In this section we compare 10 films that contain cobalt. With PBE in VASP, we calculate their surface energy, work function and maximum atomic spin moment, which the table lists.

```
crystal	crystal structure	film	surface energy (J/m²)	work function (eV)	max. spin moment of an atom (μB)
Co3Mo(0001)	P6_3/mmc	4.1 Å	2.49	4.919	0.86
BaCo2As2(101)	I4/mmm	3.8 Å	0.85	4.136	0.89
AlFe2Co3(110)	P4/mmm	6.1 Å	2.19	4.776	2.83
CoPt(101)	P4/mmm	13.1 Å	1.70	5.180	1.96
ScTaCo2(110)	P4/mmm	6.5 Å	1.71	3.966	0.57
FeCo(010)	P2_1/m	10.0 Å	2.30	4.761	2.78
Co4NiRh2(100)	Imm2	3.9 Å	2.26	4.458	1.97
BeCo(110)	CsCl type	5.5 Å	2.74	4.980	0.86
LuMnCoSi2(100)	I-4m2	5.8 Å	2.05	4.167	3.05
MnGaCo2(110)	Heusler	8.1 Å	2.11	4.646	3.27
```

In this table, the surface energy and the maximum atomic spin moment show no clear relation. With a surface energy of 1.70 J/m² for CoPt(101) and 1.71 J/m² for ScTaCo2(110), the two crystals are almost equal in this respect, yet the maximum atomic spin moment is 1.96 μB for CoPt(101) and 0.57 μB for ScTaCo2(110). Of all the crystals here, MnGaCo2(110) shows the largest maximum atomic spin moment, at 3.27 μB, while ScTaCo2(110) shows the smallest maximum atomic spin moment, at 0.57 μB.